**Table of band gaps for crystals that contain scandium**

The band gaps of 10 crystals that contain scandium were calculated with r2SCAN+rVV10, using VASP, and are collected in the table. All structures were first relaxed using rev-vdW-DF2. The mean atomic mass column is obtained from the formula, not from the calculations.

| crystal | band gap (eV) | mean atomic mass (u) |
|---|---|---|
| ScBSb2 (Pmma) | 0.0 | 74.82 |
| Sc4GeC2 (R3m) | 0.0 | 39.50 |
| ScB3N4 (P-6m2) | 0.0 | 16.68 |
| ScB2N3 (P6_3/mmc) | 0.0 | 18.10 |
| Sc2Ge3Se6 (R3m) | 0.0 | 71.06 |
| ScGe2SbTe5 (P3m1) | 0.4 | 105.55 |
| Sc2TeSe2 (R3m) | 0.5 | 75.09 |
| ScB2N3 (P6_3/mcm) | 1.2 | 18.10 |
| ScBN2 (P3m1) | 2.6 | 20.95 |
| ScAl3B2N6 (P3m1) | 2.9 | 19.30 |

For the 5 crystals that contain nitrogen, the mean band gap is 1.3 eV. The remaining crystals give 0.2 eV. The mean atomic mass does not follow the band gap in any evident way in these data.